We calculated density, volume per atom and lattice parameter c for 10 crystals of space group P422. The method was r2SCAN. The program was the unnamed code. The results are listed below.

| crystal | density (g/cm³) | volume per atom (Å³) | c (Å) |
|---|---|---|---|
| TaNbTe8 | 7.080 | 30.37 | 6.9320 |
| TaWTe8 | 7.656 | 30.05 | 6.8735 |
| TaWSe8 | 7.321 | 22.60 | 6.3431 |
| TaWS8 | 5.579 | 18.49 | 6.0543 |
| NiPtRh2Pb8 | 13.069 | 22.42 | 5.8126 |
| In8Ni3Ag | 8.581 | 19.39 | 5.5541 |
| Ta8BC3 | 15.822 | 13.07 | 4.9884 |
| Ta8Ni3Pt | 15.743 | 15.99 | 4.9106 |
| Ta8B3C | 15.406 | 13.40 | 4.9055 |
| V2BiSbO8 | 6.342 | 12.23 | 4.7849 |

The lattice parameter c ranges from 4.7849 Å for V2BiSbO8 to 6.9320 Å for TaNbTe8. Crystals with a larger volume per atom mostly have a larger lattice parameter c as well. Compare NiPtRh2Pb8 with TaWS8. The volume per atom of NiPtRh2Pb8, 22.42 Å³, is larger than the 18.49 Å³ of TaWS8. The lattice parameter c of NiPtRh2Pb8, 5.8126 Å, is smaller than the 6.0543 Å of TaWS8. This goes against the tendency. The mean lattice parameter c is 6.4236 Å for the 3 crystals that contain tungsten. For the remaining crystals it is 5.4126 Å.